The table lists the maximum gap near the Fermi level and maximum atomic spin moment of 15 point defects in crystals that contain oxygen, all calculated with HSE06 in VASP 6.6.1. The crystal structures had been relaxed with PBE before these calculations.

| crystal | crystal structure | defect | max. gap near the Fermi level (eV) | max. spin moment of an atom (μB) |
|---|---|---|---|---|
| SrTi2PbO6 | P4mm | 25% Bi | 0.84 | 0.233 |
| NaCuO2 | C2/m | 16.7% F | 1.07 | 0.482 |
| TiSnPb2O6 | I4mm | 8.33% F | 1.52 | 0.336 |
| PbTiO3 | P4mm | 16.7% N | 1.53 | 0.534 |
| AlGaCu2O4 | P-3m1 | Zn-doped, cell of 32 atoms | 1.53 | 0.188 |
| MgZn3O4 | P3m1 | N-doped, cell of 32 atoms | 1.53 | 0.455 |
| K2BiSbO6 | R3 | Sn-doped, cell of 40 atoms | 1.96 | 0.151 |
| SrSb2O6 | P-31m | Sb interstitial, cell of 28 atoms | 2.14 | 0.078 |
| BaO2 | I4/mmm | 25% Cl | 2.98 | 0.729 |
| SiGeO4 | I-4 | Sb-doped, cell of 30 atoms | 3.09 | 0.192 |
| Zr2HfTiO8 | I-42m | H interstitial, cell of 25 atoms | 3.53 | 0.872 |
| Li16Nb2N8O | R-3 | Li vacancy (next to 6 Li and 4 N), cell of 26 atoms | 3.74 | 0.206 |
| Zr3HfO8 | Amm2 | Lu-doped, cell of 24 atoms | 5.50 | 0.083 |
| Si2GeO6 | C2 | Al-doped, cell of 36 atoms | 5.66 | 0.250 |
| YAlO3 | R-3c | 25% Ba | 5.80 | 0.265 |

The calculated maximum gap near the Fermi level was largest for YAlO3 with 25% Ba (5.80 eV) and smallest for SrTi2PbO6 with 25% Bi (0.84 eV). The maximum atomic spin moment and the maximum gap near the Fermi level appeared unrelated across the table. Averaged over the 3 crystals that contain lead, the maximum gap near the Fermi level was 1.30 eV. For the rest it was 3.21 eV.